## Computed elastic constant C33, Debye temperature, Poisson's ratio and formation energy for a set of crystals of space group P-6m2

We calculated the elastic constant C33, Debye temperature, Poisson's ratio and formation energy of 14 crystals of space group P-6m2 with PBE, using Quantum ESPRESSO, and the results are collected in the following table.

```
crystal    C33 (GPa)  elastic Debye temperature (K)  Poisson's ratio  formation energy (eV/atom)
SiSn             129                            313             0.24                       0.146
SiGe             177                            446             0.20                       0.031
SiC              515                           1067             0.18                      -0.090
Nb2MoCN2         711                            722             0.24                      -0.652
RbPb2PBr2         57                            155             0.30                      -0.817
Ti2BrN           268                            535             0.22                      -0.830
Nb3CN2           761                            709             0.24                      -0.878
ScV2BrN2         374                            496             0.30                      -0.920
Y2Te2Se          113                            171             0.36                      -1.385
Y2Te2S           121                            194             0.35                      -1.502
ZrHfN2           529                            554             0.25                      -1.710
La2Se2S          110                            158             0.40                      -1.810
AlGaIn2O6        276                            534             0.30                      -1.970
ScGaIn2O6        239                            477             0.32                      -2.063
```

The data indicate an inverse tendency: where the formation energy is higher, the Poisson's ratio is mostly lower. An exception is Y2Te2Se: its formation energy (-1.385 eV/atom) is higher than that of AlGaIn2O6 (-1.970 eV/atom), yet its Poisson's ratio (0.36) is higher than that of AlGaIn2O6 (0.30). SiSn and SiC likewise do not follow the tendency. With 0.146 eV/atom, the formation energy of SiSn is higher than the -0.090 eV/atom of SiC, but its Poisson's ratio (0.24) is higher than that of SiC (0.18). The Poisson's ratio is highest for La2Se2S (0.40) and lowest for SiC (0.18). For the 3 crystals that contain silicon, the mean Poisson's ratio amounts to 0.21. The remaining crystals average 0.30.